This table holds shear modulus and mean nearest-neighbour distance of 11 crystals of space group Cmm2, each computed with PBEsol using GPAW 26.7.0.

| crystal | shear modulus (GPa) | mean nearest-neighbour distance (Å) |
|---|---|---|
| Li3NbTe2S2 | 5.04 | 2.4217 |
| TaCu3As2I2 | 19.44 | 2.4527 |
| ZnIn2Se2S2 | 21.59 | 2.4125 |
| Ba2TeS5 | 28.19 | 2.5095 |
| Al3GaSb2As2 | 33.89 | 2.5287 |
| Si5Sn3 | 39.11 | 2.4716 |
| Zr2GeSnO8 | 99.43 | 1.9834 |
| Hf2GeSnO8 | 104.26 | 1.9831 |
| Ti2GeSnO8 | 107.06 | 1.9342 |
| HfGe2SnO8 | 110.69 | 1.9343 |
| Si2GeSnO8 | 144.85 | 1.8229 |

Where the shear modulus is higher, the mean nearest-neighbour distance is smaller in most cases. The comparison between Al3GaSb2As2 and Li3NbTe2S2 breaks the pattern. The shear modulus is 33.89 GPa for Al3GaSb2As2 and 5.04 GPa for Li3NbTe2S2, but the mean nearest-neighbour distance of Al3GaSb2As2, 2.5287 Å, is larger than the 2.4217 Å found for Li3NbTe2S2. Likewise, Si5Sn3 has a higher shear modulus than ZnIn2Se2S2 (39.11 GPa against 21.59 GPa) while its mean nearest-neighbour distance (2.4716 Å) is larger than that of ZnIn2Se2S2 (2.4125 Å). Going down the group in Ti2GeSnO8 1.9342 Å, Zr2GeSnO8 1.9834 Å, Hf2GeSnO8 1.9831 Å, the mean nearest-neighbour distance does not move in one direction throughout. The mean nearest-neighbour distance ranges from 1.8229 Å for Si2GeSnO8 to 2.5287 Å for Al3GaSb2As2. These calculations do not show whether all of these crystals can be made, and some exist only on paper.